This table gives calculated values, not measured ones: the bulk modulus, Debye temperature and mean nearest-neighbour distance of 8 crystals of space group P4/mmm that contain lead, obtained with LDA in GPAW.

```json
[
  {"crystal": "SnPb", "bulk modulus (GPa)": 56.8, "elastic Debye temperature (K)": 117.65, "mean nearest-neighbour distance (Å)": 3.38},
  {"crystal": "Pb2SeS", "bulk modulus (GPa)": 61.8, "elastic Debye temperature (K)": 224.55, "mean nearest-neighbour distance (Å)": 2.97},
  {"crystal": "LaPdPb2", "bulk modulus (GPa)": 80.0, "elastic Debye temperature (K)": 181.23, "mean nearest-neighbour distance (Å)": 3.23},
  {"crystal": "LaPd2Pb", "bulk modulus (GPa)": 103.0, "elastic Debye temperature (K)": 165.46, "mean nearest-neighbour distance (Å)": 3.01},
  {"crystal": "Ba2ZrPbO6", "bulk modulus (GPa)": 156.1, "elastic Debye temperature (K)": 459.95, "mean nearest-neighbour distance (Å)": 2.24},
  {"crystal": "Sr2ZrPbO6", "bulk modulus (GPa)": 159.6, "elastic Debye temperature (K)": 477.31, "mean nearest-neighbour distance (Å)": 2.21},
  {"crystal": "Ca2ZrPbO6", "bulk modulus (GPa)": 162.0, "elastic Debye temperature (K)": 492.22, "mean nearest-neighbour distance (Å)": 2.20},
  {"crystal": "TaPbNO2", "bulk modulus (GPa)": 227.7, "elastic Debye temperature (K)": 459.75, "mean nearest-neighbour distance (Å)": 2.16}
]
```

SnPb marks the lower end of the Debye temperature values with 117.65 K, and Ca2ZrPbO6 the upper end with 492.22 K. Ranking the crystals by mean nearest-neighbour distance and by Debye temperature gives broadly opposite orders, with a larger mean nearest-neighbour distance usually meaning a lower Debye temperature. Sr2ZrPbO6 departs from this tendency: its mean nearest-neighbour distance is larger than that of TaPbNO2 (2.21 Å against 2.16 Å), yet its Debye temperature is higher (477.31 K against 459.75 K). With only one element exchanged down its group, the Debye temperature drops step by step: Ca2ZrPbO6 492.22 K, Sr2ZrPbO6 477.31 K, Ba2ZrPbO6 459.95 K.